The table below lists the electron affinity, band gap and ionisation energy of 12 films that contain potassium, which we calculate with HSE06@PBE in GPAW. A relaxation with r2SCAN provides the crystal structures for these calculations.

| crystal | crystal structure | film | electron affinity (eV) | band gap (eV) | ionisation energy (eV) |
|---|---|---|---|---|---|
| KMgBi(100) | P4/nmm | 4.9 Å | 2.119 | 1.204 | 3.3 |
| KBiS2(11-20) | R-3m | 6.2 Å | 3.257 | 1.367 | 4.6 |
| RbKS3(100) | Cmc2_1 | 7.4 Å | 2.507 | 2.698 | 5.2 |
| K2Te(111) | antifluorite | 19.0 Å | 1.284 | 2.753 | 4.0 |
| K4HfCS6(010) | Imm2 | 5.7 Å | 1.762 | 2.900 | 4.7 |
| K2S(111) | antifluorite | 12.7 Å | 0.996 | 2.950 | 3.9 |
| KAgBr2(10-10) | P-3m1 | 11.0 Å | 2.994 | 3.416 | 6.4 |
| KLuS2(11-20) | R-3m | 4.0 Å | 2.085 | 3.989 | 6.1 |
| KSeCN(010) | Pbcm | 10.0 Å | 1.616 | 4.601 | 6.2 |
| K5Br2Cl3(100) | C2/m | 19.9 Å | 2.230 | 5.078 | 7.3 |
| KCl(110) | rock salt | 13.3 Å | 1.170 | 5.637 | 6.8 |
| K2SiF6(110) | Fm-3m | 8.6 Å | 1.209 | 8.884 | 10.1 |

The table shows a tendency for band gap and ionisation energy to rise together. The tendency does not hold for K2S(111) and RbKS3(100). With 2.950 eV against 2.698 eV, K2S(111) has the larger band gap, yet its ionisation energy (3.9 eV) is lower than that of RbKS3(100) (5.2 eV).